Table of maximum zone-centre phonon frequency without LO shift, lattice parameter a and formation energy for crystals of space group P4/nmm that contain arsenic

Here we compare 6 crystals of space group P4/nmm that contain arsenic. For each one the table gives the maximum zone-centre phonon frequency without LO shift, lattice parameter a and formation energy. The values come from PBEsol calculations in the unnamed plane-wave code.

```
crystal	max. phonon at Γ, no LO shift (cm⁻¹)	a (Å)	formation energy (eV/atom)
ThAsSe	197.07	4.076	-1.467
MoSiAs	453.89	3.438	-0.337
LiMgAs	420.95	3.926	-0.677
WSiAs	454.17	3.453	-0.146
LaMnAs	278.15	3.997	-0.699
Lu2BiAs	222.49	4.819	-0.672
```

The lattice parameter a of Lu2BiAs is 4.819 Å. This is the largest value here. The smallest value belongs to MoSiAs, at 3.438 Å. The table shows a trend. The maximum zone-centre phonon frequency without LO shift is usually lower in crystals whose lattice parameter a is larger. An exception is WSiAs against MoSiAs: WSiAs has the larger lattice parameter a of the two (3.453 Å against 3.438 Å), yet its maximum zone-centre phonon frequency without LO shift of 454.17 cm⁻¹ is higher than that of MoSiAs (453.89 cm⁻¹).